# Summary of volume per atom and density in crystals of space group R3m

The table lists the volume per atom and density of 16 crystals of space group R3m, calculated with rSCAN in VASP.

```
crystal        volume per atom (Å³)  density (g/cm³)
MgHgPb3Te5                   31.955              7.7
Tl3AsSe3                     30.145              7.3
Al3GaSb2As2                  26.121              4.3
Tl3AsO3                      21.016              8.3
Al3GaAs2P2                   21.584              3.5
SiGeSn2                      28.217              5.0
HfTiPb2O6                    13.161              9.3
Ti4PdPt3SiSn3                18.936              9.3
Tl3AsS3                      27.593              6.7
Ga2SbAs                      25.851              5.4
GaHgSbTe                     32.042              6.7
Al3In2Sb4P                   29.744              4.6
In2B3Sb4P                    22.177              5.8
MgHgTeSe                     30.999              5.8
Ge5Sn4Pb                     29.680              5.8
CdHgTeSe                     32.288              6.7
```

Moving one element down its group does not shift the density consistently: Tl3AsO3 8.3 g/cm³, Tl3AsS3 6.7 g/cm³, Tl3AsSe3 7.3 g/cm³. No clear link between density and volume per atom appears in these data. In g/cm³, the density is 1.6605 times the mean atomic mass in u divided by the volume per atom in Å³. For the 3 crystals that contain aluminium, the mean density is 4.1 g/cm³, compared with 6.9 g/cm³ for all other entries.